### A table of mean nearest-neighbour distance and formation energy for crystals that contain silicon

Calculations with PET-OMat-S in UPET supply the mean nearest-neighbour distance and formation energy of 10 crystals that contain silicon, which the following table sets side by side. The formula alone fixes the mean atomic mass, so this column is not a computed result.

| crystal | structure | mean nearest-neighbour distance (Å) | mean atomic mass (u) | formation energy (eV/atom) |
|---|---|---|---|---|
| Zr3Hf4IrSi8 | Pm | 2.5734 | 88 | -0.7562 |
| ZrVSi | P4/nmm | 2.6170 | 57 | -0.7546 |
| Hf2SiGe | Pmc2_1 | 2.6332 | 114 | -0.7047 |
| Co3PdSi4 | Pm | 2.3003 | 49 | -0.5053 |
| CoNiSi2 | Pmm2 | 2.3499 | 43 | -0.4520 |
| Co2SiGe | Pmn2_1 | 2.3120 | 55 | -0.3454 |
| SiGe3SnPbN8 | Pm | 1.8649 | 49 | 0.0779 |
| SiSn | Pmm2 | 2.5826 | 73 | 0.1575 |
| HgSiN2 | P3m1 | 1.8687 | 64 | 0.2139 |
| SiGe7Pb4 | P3m1 | 2.5857 | 114 | 0.2383 |

Where the mean nearest-neighbour distance is larger, the mean atomic mass tends to be higher too. The trend does not hold for ZrVSi and Zr3Hf4IrSi8. The mean nearest-neighbour distance of ZrVSi (2.6170 Å) exceeds that of Zr3Hf4IrSi8 (2.5734 Å), while the mean atomic mass of ZrVSi (57 u) is lower than the 88 u of Zr3Hf4IrSi8. Compare ZrVSi and Hf2SiGe: almost equal in mean nearest-neighbour distance (2.6170 Å and 2.6332 Å), they part ways in mean atomic mass (57 u and 114 u).